This table lists electron affinity, minimum direct gap and mean nearest-neighbour distance for 7 films that contain oxygen, all calculated with r2SCAN in VASP.

| crystal | crystal structure | film | electron affinity (eV) | minimum direct gap (eV) | mean nearest-neighbour distance (Å) |
|---|---|---|---|---|---|
| TiO2(110) | P4_2/mnm | 16.2 Å | 5.630 | 2.010 | 1.90 |
| GeO2(0001) | P3_221 | 5.7 Å | 5.797 | 2.688 | 1.69 |
| Na3PN2O6(010) | Imm2 | 5.2 Å | 2.448 | 2.988 | 1.60 |
| Nb2O5(010) | Pmmn | 6.5 Å | 3.771 | 3.219 | 1.87 |
| SiGeO4(001) | C2 | 12.7 Å | 4.705 | 3.668 | 1.64 |
| ZrHfO4(110) | I4_1/a | 7.1 Å | 2.045 | 4.149 | 2.01 |
| YClO(100) | P4/nmm | 7.7 Å | 1.813 | 5.303 | 2.41 |

The largest minimum direct gap in the table belongs to YClO(100), at 5.303 eV, and the smallest to TiO2(110), at 2.010 eV. Crystals with a larger minimum direct gap mostly have a smaller electron affinity. One exception is SiGeO4(001) against Na3PN2O6(010): SiGeO4(001) has the larger minimum direct gap (3.668 eV versus 2.988 eV), but its electron affinity is larger, 4.705 eV versus 2.448 eV.